## Overview of lattice parameter c and density of states near the Fermi level in crystals of space group P4mm that contain carbon

This table lists the lattice parameter c and density of states near the Fermi level of 11 crystals of space group P4mm that contain carbon, as calculated with PBEsol in the unnamed plane-wave code.

| crystal | c (Å) | DOS within 0.2 eV of the Fermi level (states/eV per atom) |
|---|---|---|
| HfSi3CN3 | 9.38 | 0.24 |
| Zr2Nb2CN3 | 9.01 | 0.34 |
| Hf2Nb2CN3 | 8.97 | 0.32 |
| HfTiCN | 8.86 | 0.25 |
| Ti2Nb2CN3 | 8.62 | 0.41 |
| Nb2V2CN3 | 8.47 | 0.71 |
| Ti3SiCN3 | 8.33 | 0.30 |
| Nb2W2CN | 7.71 | 0.35 |
| ScMnBC | 7.65 | 0.69 |
| ZrFeBC | 7.46 | 0.45 |
| Nb2Cr2CN | 7.22 | 0.43 |

As a rule, a larger lattice parameter c goes with a lower density of states near the Fermi level in this table, though not in every case. Not every pair follows this. For Nb2V2CN3, the lattice parameter c is larger than for Nb2Cr2CN (8.47 Å against 7.22 Å), but the density of states near the Fermi level is higher (0.71 states/eV per atom against 0.43 states/eV per atom). Another such case involves Zr2Nb2CN3 and HfTiCN. Although the lattice parameter c of Zr2Nb2CN3 (9.01 Å) is larger than that of HfTiCN (8.86 Å), the density of states near the Fermi level of Zr2Nb2CN3 is higher, at 0.34 states/eV per atom compared with 0.25 states/eV per atom. Density of states near the Fermi level falls at each step along Ti2Nb2CN3 0.41 states/eV per atom, Zr2Nb2CN3 0.34 states/eV per atom, Hf2Nb2CN3 0.32 states/eV per atom, where one element moves down its group.